### Distance to the site's neighbours, change in volume per atom and density of states near the Fermi level of point defects in crystals that contain titanium

We use VASP with r2SCAN to calculate the distance to the site's neighbours, change in volume per atom and density of states near the Fermi level of 16 point defects in crystals that contain titanium. The table shows the results.

| crystal | crystal structure | defect | mean distance to neighbours (Å) | change in volume (%) | DOS within 0.4 eV of the Fermi level (states/eV per atom) |
|---|---|---|---|---|---|
| TiC | rock salt | N-doped, cell of 32 atoms | 2.1633 | −0.417 | 0.1 |
| HfTi2C3 | P-3m1 | 12.5% W | 2.1781 | −0.260 | 0.2 |
| TiTaC2 | R-3m | P-doped, cell of 28 atoms | 2.3770 | 3.340 | 0.3 |
| YTi2Ga4 | I4/mmm | Al-doped, cell of 28 atoms | 2.7885 | 0.172 | 0.7 |
| HfTi7N8 | C2/m | 6.25% O | 2.2297 | 0.189 | 0.4 |
| TiNb3C2N2 | P3m1 | 5.56% Hf | 2.2853 | 0.419 | 0.5 |
| Ti4WC5 | R-3m | 25% Ag | 2.3162 | 3.954 | 0.4 |
| Ti3Te2Se2 | Pm | 25% Br | 2.7324 | 0.874 | 0.7 |
| TiTaSi4 | F222 | 25% Sc | 2.7296 | 1.474 | 0.3 |
| Zr4Ti4N5 | P-4m2 | V-doped, cell of 26 atoms | 2.1917 | −0.162 | 0.5 |
| TiMoN2 | P-6m2 | 11.1% Nb | 2.2012 | 0.613 | 0.3 |
| TiRu | CsCl type | 12.5% Zn | 2.6643 | −1.071 | 0.3 |
| Ti8CN3 | P-4m2 | B-doped, cell of 24 atoms | 2.1388 | 1.731 | 0.6 |
| Ti3GeC2 | P6_3/mmc | 16.7% Zr | 2.2230 | 4.218 | 0.3 |
| Ti2Sn | P6_3/mmc | 25% Sb | 2.9251 | −0.145 | 0.9 |
| Ti3NbC4 | Pmmm | N-doped, cell of 32 atoms | 2.2057 | −0.328 | 0.3 |

In this table, the change in volume per atom and the density of states near the Fermi level show no clear relation. The change in volume per atom ranges from −1.071 % for TiRu with 12.5% Zn up to 4.218 % for Ti3GeC2 with 16.7% Zr.